Survey of density and volume per atom across crystals of space group Pmm2 that contain nitrogen

This section reports calculated density and volume per atom for 14 crystals of space group Pmm2 that contain nitrogen. All values come from PBE calculations carried out in the unnamed code. PBE usually gives volumes slightly larger than measured, and so densities slightly too low.

```
crystal       density (g/cm³)  volume per atom (Å³)
TaVCN                   10.55                 10.15
TaWMo2N4                12.21                 10.41
HfTi2Ta2NbN6            10.61                 10.61
TaWN2                   15.36                 10.62
HfTi2TaNb2N6             9.45                 10.62
HfTa3W2N6               15.10                 10.75
Ta2CN                   14.34                 11.23
Y2Sc3Al3N8               4.62                 11.35
Y2Sc3Al2InN8             5.18                 11.88
ZrNbCN                   7.19                 12.13
AlIn5N6                  6.30                 15.04
GaIn5N6                  6.58                 15.30
ScIn5N6                  6.15                 15.81
Zr2Pb2N3Cl3              5.85                 21.14
```

In terms of density, TaWN2 (15.36 g/cm³) and Y2Sc3Al3N8 (4.62 g/cm³) mark the two ends of the range. Taken as a whole, the table suggests that a lower density usually accompanies a larger volume per atom.

An exception is HfTa3W2N6 compared with TaVCN: although the volume per atom of HfTa3W2N6 is larger (10.75 Å³ against 10.15 Å³), its density is higher (15.10 g/cm³ against 10.55 g/cm³). HfTa3W2N6 takes up more volume per atom than TaVCN, yet its atoms weigh 97.76 u on average against 64.48 u. This heavier mean mass accounts for its greater density. GaIn5N6 and Y2Sc3Al3N8 also run against the tendency, in that the larger volume per atom belongs to GaIn5N6 (15.30 Å³, against 11.35 Å³ for Y2Sc3Al3N8), while the density of GaIn5N6, 6.58 g/cm³, is higher than the 4.62 g/cm³ found for Y2Sc3Al3N8. Despite occupying more volume per atom, GaIn5N6 is denser than Y2Sc3Al3N8, since its average atomic mass of 60.66 u exceeds the 31.61 u of Y2Sc3Al3N8 by enough to outweigh the difference in volume. HfTi2Ta2NbN6 and TaWN2 are practically level in volume per atom, with 10.61 Å³ and 10.62 Å³, yet their density differs clearly, being 10.61 g/cm³ for the former and 15.36 g/cm³ for the latter. Among the crystals that contain tantalum, 7 in all, the mean density comes to 12.52 g/cm³, whereas the other entries give a mean of 5.98 g/cm³.